I computed maximum zone-centre phonon frequency without LO shift, volume per atom and formation energy for 14 crystals that contain selenium with PET-MAD-S 1.6, using UPET. The results are in the table.

| crystal | structure | max. phonon at Γ, no LO shift (cm⁻¹) | volume per atom (Å³) | formation energy (eV/atom) |
|---|---|---|---|---|
| Ca2CdSe2F2 | P-4m2 | 338.9 | 20.0 | -2.6737 |
| MgZnSe2 | R3m | 302.2 | 24.5 | -1.1533 |
| MgCdSe2 | R3m | 288.9 | 27.5 | -1.1162 |
| Zn2Pb2TeSe2S | P3m1 | 275.0 | 30.5 | -0.5598 |
| Hg8Te3Se3S2 | Pm | 235.3 | 30.9 | -0.2104 |
| InCuSe2 | P3m1 | 234.8 | 24.5 | -0.4946 |
| InCuSe2 | Pmn2_1 | 233.2 | 24.6 | -0.4989 |
| Cd8Se5S3 | C2/m | 229.6 | 21.9 | -0.6868 |
| Zn6CdTe4Se3 | R3m | 229.3 | 26.8 | -0.6689 |
| Zn4PtTe4Se | P4mm | 196.8 | 24.1 | -0.1016 |
| Sb3Se2S | P-3m1 | 196.6 | 25.0 | 0.0618 |
| ZnHgSe2 | R-3m | 162.5 | 21.2 | -0.3130 |
| InAuSe2 | R3m | 161.8 | 22.8 | -0.1972 |
| Sn4PbTe4Se | I4mm | 127.0 | 32.2 | -0.3411 |

The formation energy is highest for Sb3Se2S, with 0.0618 eV/atom, and lowest for Ca2CdSe2F2, with -2.6737 eV/atom. A higher maximum zone-centre phonon frequency without LO shift tends to go with a lower formation energy, though not in every case.

Compare Hg8Te3Se3S2 and Zn6CdTe4Se3. The maximum zone-centre phonon frequency without LO shift of Hg8Te3Se3S2 is higher (235.3 cm⁻¹ against 229.3 cm⁻¹), but its formation energy, -0.2104 eV/atom, is higher than that of Zn6CdTe4Se3, -0.6689 eV/atom. Averaged over the 4 crystals that contain cadmium, the formation energy is -1.2864 eV/atom. For the others it is -0.3808 eV/atom.